Calculation setup: PBE, code unnamed. The table gives volume per atom and density for 14 crystals of space group P6/mmm that contain chlorine. Note on the mass column: it is determined by the formula and involves no calculation.

| crystal | volume per atom (Å³) | density (g/cm³) | mean atomic mass (u) |
|---|---|---|---|
| B3N2Cl | 16.4 | 1.6 | 15.98 |
| Al2Cl2F | 35.6 | 1.3 | 28.77 |
| Al3Cl | 20.8 | 2.3 | 29.10 |
| Si4Cl | 22.4 | 2.2 | 29.56 |
| AlSi2Cl | 22.3 | 2.2 | 29.65 |
| SiCl5 | 31.8 | 1.8 | 34.22 |
| ZnCl4 | 48.9 | 1.4 | 41.44 |
| Be2SbCl | 23.1 | 3.2 | 43.81 |
| BaBCl3 | 44.4 | 1.9 | 50.90 |
| ZrBr2Cl | 35.7 | 3.3 | 71.62 |
| Ag3Cl2 | 37.9 | 3.5 | 78.90 |
| Zr4Cl | 26.3 | 5.1 | 80.07 |
| Ba2BCl | 36.2 | 3.7 | 80.23 |
| ScI2Cl | 44.8 | 3.1 | 83.55 |

The volume per atom of ZnCl4 is the largest in the set (48.9 Å³), and that of B3N2Cl is the smallest (16.4 Å³). Sorting by mean atomic mass roughly sorts by volume per atom as well, with a higher mean atomic mass usually meaning a larger volume per atom. Zr4Cl goes against this: its mean atomic mass is higher than that of ZnCl4 (80.07 u against 41.44 u), yet its volume per atom is smaller (26.3 Å³ against 48.9 Å³). With mean atomic mass at 28.77 u and 29.10 u, Al2Cl2F and Al3Cl are almost equal there, yet their volume per atom differs: 35.6 Å³ against 20.8 Å³.